Net spin moment per atom, mean nearest-neighbour distance and density of states near the Fermi level of films that contain titanium

For 8 films that contain titanium, the table gives the net spin moment per atom, mean nearest-neighbour distance and density of states near the Fermi level as calculated with r2SCAN. The calculations were run in the unnamed code.

```
crystal         crystal structure                     film  net moment per atom (μB)  mean nearest-neighbour distance (Å)  DOS within 0.2 eV of the Fermi level (states/eV per atom)
ZrTiCu(001)                     –  11 Å, Ti at the surface                     0.586                               2.7003                                                        0.9
Ti3TeS2(10-10)                  –   8 Å, Te at the surface                     0.343                               2.4623                                                        0.6
TiAlAg2(110)               P4/mmm                    8.4 Å                     0.386                               2.7292                                                        0.6
Ti2Al3(111)                     –  12 Å, Ti at the surface                     0.527                               2.7800                                                        0.6
Ti3SeS2(10-10)                  –   8 Å, Se at the surface                     0.332                               2.4281                                                        0.5
TiVGe4(110)                  F222                    8.5 Å                     0.199                               2.5291                                                        0.4
TiTa3NbC5(100)                  –   9 Å, Ti at the surface                     0.064                               2.0941                                                        0.3
TiNbO4(100)                 I-4m2                    5.9 Å                     0.057                               1.8977                                                        0.2
```

Of all the crystals here, ZrTiCu(001) has the largest net spin moment per atom (0.586 μB), while TiNbO4(100) has the smallest (0.057 μB). Crystals with a larger net spin moment per atom mostly have a higher density of states near the Fermi level as well.